**Comparison of crystals of the WC type by lattice parameter c, volume per atom and Fermi velocity**

We calculated the lattice parameter c, volume per atom and Fermi velocity of 18 crystals of the WC type with PBEsol in Quantum ESPRESSO and list the results below.

```
crystal,c (Å),volume per atom (Å³),mean Fermi velocity (×10⁵ m/s)
NiAg,4.37,13.63,2.684
TiN,2.67,9.54,2.759
LaY,5.81,32.90,2.766
YTe,4.00,28.35,2.786
TaCo,4.11,14.08,2.829
CoPd,4.19,12.83,3.419
ZrGa,4.71,19.17,3.422
ZrCu,4.37,17.13,3.511
FeCu,4.22,11.19,3.836
RhMo,4.39,14.29,4.931
RuMo,4.40,14.32,5.106
MoN,2.82,9.88,6.449
CuPt,4.27,13.40,7.252
AuPt,4.76,15.95,7.284
PbAs,5.26,24.44,9.354
InCu,4.08,17.06,10.100
PbSb,5.81,28.15,11.227
PbBi,5.96,30.15,11.504
```

Crystals with a larger lattice parameter c tend to have a larger volume per atom as well. RhMo is an exception: its lattice parameter c is larger than that of YTe (4.39 Å against 4.00 Å), yet its volume per atom is smaller (14.29 Å³ against 28.35 Å³). No crystal in the table exceeds LaY in volume per atom, at 32.90 Å³, and none falls below TiN, at 9.54 Å³. Moving down the group gives a steady rise in volume per atom: PbAs 24.44 Å³, PbSb 28.15 Å³, PbBi 30.15 Å³.